**Crystals of space group I4_1/a: lattice parameter a and minimum optical phonon frequency**

The table holds calculated lattice parameter a and minimum optical phonon frequency of 9 crystals of space group I4_1/a. Method: PET-OMAD-S. Program: UPET 0.3.1.

```
crystal   a (Å)  min. optical phonon at Γ (cm⁻¹)
SbAsO4   5.0563                              -53
LaAsO4   5.2682                               35
RbTcO4   5.8238                               47
BaWO4    5.6197                               58
NaReO4   5.3979                               71
YTaO4    5.1734                               72
BaMoO4   5.5872                               74
BiPO4    4.9115                               77
NaIO4    5.3753                               78
```

Here the lattice parameter a says little about the minimum optical phonon frequency. No clear trend is seen. The minimum optical phonon frequency is highest for NaIO4 (78 cm⁻¹) and lowest for SbAsO4 (-53 cm⁻¹).

Phonon frequencies follow. By convention, imaginary frequencies appear with a negative sign. A structure with an imaginary frequency is not stable in this form.